This memo covers 10 crystals of three elements. For each, effective electron mass, band gap and effective hole mass were calculated with revPBE, using Quantum ESPRESSO. All geometries come from a prior relaxation with PBE.

| crystal | structure | electron mass (mₑ) | band gap (eV) | hole mass (mₑ) |
|---|---|---|---|---|
| NbAlO4 | I4_1/a | 1.9 | 3.0 | 1.07 |
| ScInN2 | R-3m | 0.7 | 1.9 | 0.42 |
| ScGaN2 | R-3m | 0.5 | 1.5 | 0.64 |
| ScAlN2 | R-3m | 0.4 | 0.8 | 0.49 |
| MgAl2O4 | R3m | 0.4 | 4.5 | 2.03 |
| Si5SnC6 | Cm | 0.3 | 1.4 | 0.57 |
| ZnSiN2 | P3m1 | 0.2 | 0.7 | 0.61 |
| Na3Li3P2 | P3m1 | 0.2 | 1.2 | 0.51 |
| Na3Li3Sb2 | P3m1 | 0.1 | 1.0 | 0.34 |
| Na3Li3As2 | P3m1 | 0.1 | 0.7 | 0.32 |

Going down the group, with all else fixed, the effective electron mass grows steadily: ScAlN2 0.4 mₑ, ScGaN2 0.5 mₑ, ScInN2 0.7 mₑ. Crystals with a larger band gap mostly have a larger effective electron mass as well. MgAl2O4 and ScInN2 go against this. MgAl2O4 has the larger band gap (4.5 eV against 1.9 eV), yet its effective electron mass is smaller: 0.4 mₑ against 0.7 mₑ. Mean effective electron mass: 0.9 mₑ for the 3 crystals that contain aluminium, 0.3 mₑ for the rest.